### Computed Poisson's ratio and mean nearest-neighbour distance across crystals that contain silver

This table covers 11 crystals that contain silver. Their Poisson's ratio and mean nearest-neighbour distance come from AM05 calculations run in SIESTA. Of the quantities shown, the mean atomic mass is the one set by the formula alone. Some of these crystals exist only on paper, and calculations of this kind do not show which can be made.

```
crystal             mean atomic mass (u)  Poisson's ratio  mean nearest-neighbour distance (Å)
AgAu3O2 (R-3m)                    121.80           0.4456                               2.0849
Cu3AgBr4 (P-43m)                   77.27           0.4450                               2.4886
CuAg3Br4 (P-43m)                   88.35           0.4433                               2.5475
CuAgBr2 (P-4m2)                    82.81           0.4403                               2.5184
AgBr (zinc blende)                 93.89           0.4385                               2.6988
InCd2AgSe4 (I-42m)                 95.42           0.3758                               2.6286
NaGa2AgTe4 (I-4)                   97.59           0.3617                               2.7141
Cu3Ag (Cu3Au type)                 74.63           0.3524                               2.6183
Mg2GaAgTe4 (I-42m)                 92.08           0.3467                               2.7032
LiAg (CsCl type)                   57.41           0.3324                               2.7021
ScAg (CsCl type)                   76.41           0.3300                               2.9299
```

- At 0.4456, the Poisson's ratio of AgAu3O2 is the highest in the set, and at 0.3300, that of ScAg is the lowest.
- Crystals with a higher Poisson's ratio mostly have a smaller mean nearest-neighbour distance.
- Compare AgBr with Cu3Ag: the Poisson's ratio is 0.4385 against 0.3524, while the mean nearest-neighbour distance is 2.6988 Å against 2.6183 Å, so AgBr has the larger mean nearest-neighbour distance despite the higher Poisson's ratio.
- NaGa2AgTe4 and LiAg form a further exception. The Poisson's ratio of NaGa2AgTe4, 0.3617, is higher than the 0.3324 of LiAg, but its mean nearest-neighbour distance, 2.7141 Å, is larger than the 2.7021 Å of LiAg.
- AgAu3O2 and CuAg3Br4 have nearly the same Poisson's ratio, 0.4456 and 0.4433, but clearly different mean nearest-neighbour distances: 2.0849 Å and 2.5475 Å.